**Computed band gaps for a set of crystals that contain oxygen**

For 7 crystals that contain oxygen, we report the band gaps as obtained from calculations with PBE+D3(BJ), run in CP2K 2026.2. Structural relaxation was done in a separate, earlier step with PBE, and the values here were computed on the resulting structures. The column with the mean atomic mass is taken from the formula of each crystal rather than from the calculations.

```
crystal,band gap (eV),mean atomic mass (u)
ZnCdO2 (Pm),0.00,52.45
In3Cu5O4 (C2/m),0.00,60.52
K2O (P-3),1.74,31.40
Si3GeO8 (Pmmm),3.61,23.74
Li2AlGaO4 (C222_1),3.82,21.82
InP3O9 (Cc),4.29,27.06
Si2N2O (Cmc2_1),4.90,20.04
```

The mean atomic masses and band gaps in the table broadly move in opposite directions, so that a crystal with a higher mean atomic mass usually has a smaller band gap. Set against Si3GeO8, InP3O9 breaks the pattern: with 27.06 u its mean atomic mass is higher than the 23.74 u of Si3GeO8, but with 4.29 eV its band gap is larger than the 3.61 eV of Si3GeO8.

Calculated with PBE+D3(BJ), band gaps are usually somewhat smaller than their measured counterparts.